This table gives calculated net spin moment per atom and degree of spin polarisation near the Fermi level for 9 crystals of three elements. All values come from vdW-DF-cx calculations that we run in SIESTA. The calculations use crystal structures that we relax beforehand with PBE+D3(BJ).

| crystal | structure | net moment per atom (μB) | degree of spin polarisation (%) |
|---|---|---|---|
| NbReS4 | P-6m2 | 0.017 | 4 |
| NbVSe4 | P2/m | 0.171 | 12 |
| NbVSe4 | P-6m2 | 0.141 | 12 |
| Mo2PTe2 | R-3m | 0.069 | 17 |
| VWSe4 | P-6m2 | 0.145 | 34 |
| VSbS4 | P3m1 | 0.178 | 44 |
| VSnSe4 | P2/m | 0.132 | 47 |
| HfVTe4 | P2/m | 0.224 | 61 |
| TiVCl6 | P-31m | 0.244 | 73 |

TiVCl6 has the largest net spin moment per atom in the table (0.244 μB), and NbReS4 has the smallest net spin moment per atom (0.017 μB). Crystals with a higher degree of spin polarisation near the Fermi level tend to have a larger net spin moment per atom as well. Compared with NbVSe4 (P2/m), VSnSe4 goes against the trend. It has a higher degree of spin polarisation near the Fermi level, 47 % instead of 12 %, and still its net spin moment per atom of 0.132 μB is smaller than the 0.171 μB of NbVSe4 (P2/m).